# Calculated volume per atom, elastic constant C44 and estimated Vickers hardness of crystals that contain phosphorus

The table below lists the volume per atom, elastic constant C44 and estimated Vickers hardness of 7 crystals that contain phosphorus, calculated with SevenNet-0 in SevenNet.

| crystal | structure | volume per atom (Å³) | C44 (GPa) | estimated Vickers hardness (GPa) |
|---|---|---|---|---|
| In7Sb2P5 | R3m | 29.104 | 11.5 | 2.4 |
| GaIn3P4 | P-43m | 24.956 | 30.2 | 4.2 |
| Ga2SbP | P-4m2 | 24.755 | 21.5 | 3.0 |
| AlGaIn3P5 | R3m | 24.115 | 25.1 | 4.2 |
| Ga4As3P | P-43m | 22.922 | 34.1 | 4.4 |
| Al7Sb2P5 | R3m | 22.890 | 22.8 | 4.2 |
| Al2AsP | P3m1 | 22.153 | 31.6 | 5.4 |

Of all entries, In7Sb2P5 has the largest volume per atom at 29.104 Å³, while Al2AsP has the smallest at 22.153 Å³. Where estimated Vickers hardness is higher, volume per atom is usually smaller. Against the tendency, GaIn3P4 shows a higher estimated Vickers hardness than Ga2SbP (4.2 GPa vs. 3.0 GPa), while its volume per atom is larger (24.956 Å³ vs. 24.755 Å³).